### Table of calculated band gap and electron affinity: single layers

Listed below are the band gap and electron affinity of 9 single layers, as calculated with LAK in VASP. The calculations were carried out on structures that had already been relaxed with PBE.

```
crystal       band gap (eV)  electron affinity (eV)
Hf4Te3Se2S3            0.32                   4.827
Bi2Sb2Te3Se3           0.78                   4.584
Zn2BrN                 1.01                   3.389
BiSb3Se6               1.03                   4.688
BiSbSeS2               1.11                   4.843
Sc4Te3Se3              1.15                   4.685
WMoTe4                 1.18                   3.583
WMoTe2S2               1.40                   3.615
MoO3                   2.30                   6.581
```

The largest band gap in the table is found for MoO3 (2.30 eV), and the smallest band gap for Hf4Te3Se2S3 (0.32 eV). A clear correlation between band gap and electron affinity is not found in the present data.

A similar band gap does not imply a similar electron affinity, as shown by Zn2BrN (1.01 eV, 3.389 eV) and BiSb3Se6 (1.03 eV, 4.688 eV). When the table is divided into the 3 crystals that contain molybdenum and the others, mean band gaps of 1.63 eV and 0.90 eV are found, respectively.